## Calculated densities of states near the Fermi level of crystals that contain niobium

This table collects the densities of states near the Fermi level of 10 crystals that contain niobium. The values come from revPBE calculations carried out in SIESTA 5.4.2. Prior to the calculations, each structure was relaxed using PBE. The column of mean atomic mass derives from composition alone.

```
crystal    structure  mean atomic mass (u)  DOS within 0.2 eV of the Fermi level (states/eV per atom)
NbN          WC type                  53.5                                                      0.113
TaNbMo3          R3m                 112.3                                                      0.524
HfNbSi2       Pmc2_1                  81.9                                                      0.466
Ti4NbN5         R-3m                  35.4                                                      0.408
Nb2C       CdI2 type                  65.9                                                      0.455
TaNbN2        Pmc2_1                  75.5                                                      0.294
TaNbSiC          R3m                  78.5                                                      0.669
SrCaNb2O6     P4/mmm                  41.0                                                      0.256
SrNb2PbO6      I-42m                  57.7                                                      0.327
Ti2Nb5          C2/m                  80.0                                                      1.552
```

At the two ends of the range in density of states near the Fermi level stand Ti2Nb5, with 1.552 states/eV per atom, and NbN, with 0.113 states/eV per atom. The density of states near the Fermi level and the mean atomic mass broadly increase together across the table. An exception is Ti4NbN5. With a higher density of states near the Fermi level than NbN (0.408 states/eV per atom and 0.113 states/eV per atom), it has the lower mean atomic mass (35.4 u and 53.5 u). Another case concerns TaNbSiC and HfNbSi2. The density of states near the Fermi level is higher for TaNbSiC (0.669 states/eV per atom versus 0.466 states/eV per atom), and yet the mean atomic mass of TaNbSiC (78.5 u) is lower than that of HfNbSi2 (81.9 u).

Not all of these crystals need be attainable in practice. Calculations of this type cannot decide that, and some exist only on paper.